For 14 sheets that contain sulfur, the table gives the ionisation energy, minimum direct gap and electron affinity. These are calculated values, obtained with PBE0@PBE in GPAW 26.7.0. Structure relaxation had been done separately, with PBE+D3(BJ).

| crystal | form | ionisation energy (eV) | minimum direct gap (eV) | electron affinity (eV) |
|---|---|---|---|---|
| Bi4Se3S3 | 2 layers | 6.367 | 1.603 | 4.763 |
| Zr2Se3S | 2 layers | 6.441 | 1.913 | 4.585 |
| Hf2Se3S | 2 layers | 6.379 | 1.987 | 4.458 |
| Sn3Se2S4 | 2 layers | 6.963 | 2.261 | 4.716 |
| Zr3Se2S4 | 2 layers | 6.744 | 2.432 | 4.585 |
| ZrHfSeS3 | single layer | 6.850 | 2.440 | 4.456 |
| GeSnS4 | 3 layers | 7.380 | 2.517 | 5.075 |
| HfPtS4 | 2 layers | 6.917 | 2.624 | 4.667 |
| ZrHfS4 | 3 layers | 7.226 | 2.633 | 4.629 |
| HfS3 | single layer | 6.837 | 2.756 | 4.118 |
| InS | 2 layers | 6.887 | 2.829 | 4.095 |
| PtSnSe2S2 | single layer | 6.940 | 2.943 | 4.261 |
| P2S3 | 2 layers | 6.441 | 3.674 | 2.825 |
| HfS2 | single layer | 7.239 | 3.836 | 4.442 |

- Of all the crystals listed, HfS2 has the largest minimum direct gap (3.836 eV) and Bi4Se3S3 the smallest (1.603 eV).
- As a rule, the electron affinity is smaller where the minimum direct gap is larger, with some exceptions.
- One exception is GeSnS4, with a minimum direct gap of 2.517 eV and an electron affinity of 5.075 eV, compared with Zr2Se3S, with a minimum direct gap of 1.913 eV and an electron affinity of 4.585 eV. Its minimum direct gap is larger, but its electron affinity is larger.
- Crystals that contain selenium, 7 in this table, average 2.226 eV in minimum direct gap, while the others average 2.981 eV.